This table contains the lattice parameter a and minimum optical phonon frequency of 13 crystals of space group Fm-3m. All values were obtained from calculations with r2SCAN+D3(BJ)-ATM in the unnamed plane-wave code.

```
crystal    a (Å)  min. optical phonon at Γ (cm⁻¹)
Sr2ScNbO6   8.08                           −153.6
Cs2SiF6     8.83                             68.6
Sr2TaAlO6   7.77                             44.5
Sr2NbGaO6   7.88                            −97.2
Sr2NbAlO6   7.77                             40.8
Ba2TaAlO6   7.96                            142.1
Sr2LaNbO6   8.59                           −211.7
Ba2HfTiO6   8.15                            124.6
Sr2HfGeO6   7.88                            −82.6
Sr2HfSnO6   8.16                           −161.8
Cs2SnF6     9.10                             62.3
Sr2NbInO6   8.16                           −170.9
Cs2SeBr6   10.76                             42.1
```

No clear connection between the lattice parameter a and the minimum optical phonon frequency can be discerned in these data. Among the 8 crystals that contain strontium, the minimum optical phonon frequency averages −99.1 cm⁻¹, whereas the remaining crystals average 87.9 cm⁻¹. Ba2HfTiO6 and Sr2HfSnO6 have nearly the same lattice parameter a (8.15 Å and 8.16 Å), yet their minimum optical phonon frequency differs clearly (124.6 cm⁻¹ against −161.8 cm⁻¹). Replacing one element by the next member of its group, as in Sr2NbAlO6 40.8 cm⁻¹, Sr2NbGaO6 −97.2 cm⁻¹, Sr2NbInO6 −170.9 cm⁻¹, lowers the minimum optical phonon frequency at each step. Where a frequency in this table is listed as negative, it represents an imaginary mode. Such a mode implies that the structure cannot be stable in its present form.